Calculated formation energy and effective electron mass for crystals that contain cadmium

We calculated formation energy and effective electron mass for 9 crystals that contain cadmium with r2SCAN in GPAW 26.7.0, and the results are collected in the table below. The average atomic mass needs no calculation of this kind, since the formula fixes it.

```
crystal               formation energy (eV/atom)  electron mass (mₑ)  mean atomic mass (u)
K4CdAs2 (R-3m)                             −0.56                0.26                 59.81
ZnCd5SeS5 (Cm)                             −0.83                0.15                 72.23
CdSnO3 (Pnma)                              −1.64                0.19                 55.82
Cd5Te3Se2 (Cm)                             −0.63                0.09                110.28
Mg2Zn2Cd4Te5Se3 (Pm)                       −0.75                0.13                 94.00
CdSiO3 (Cm)                                −1.95                0.32                 37.70
ZnCd5Se3S3 (P3m1)                          −0.78                0.13                 80.04
Mg2Cd2HgTeSe4 (C2)                         −0.88                0.14                 91.75
Mg3Zn2CdO6 (Pm)                            −2.13                0.27                 34.34
```

In most cases a larger effective electron mass goes along with a lower mean atomic mass. K4CdAs2 goes against this: its effective electron mass is larger than that of CdSnO3 (0.26 mₑ against 0.19 mₑ), yet its mean atomic mass is higher (59.81 u against 55.82 u).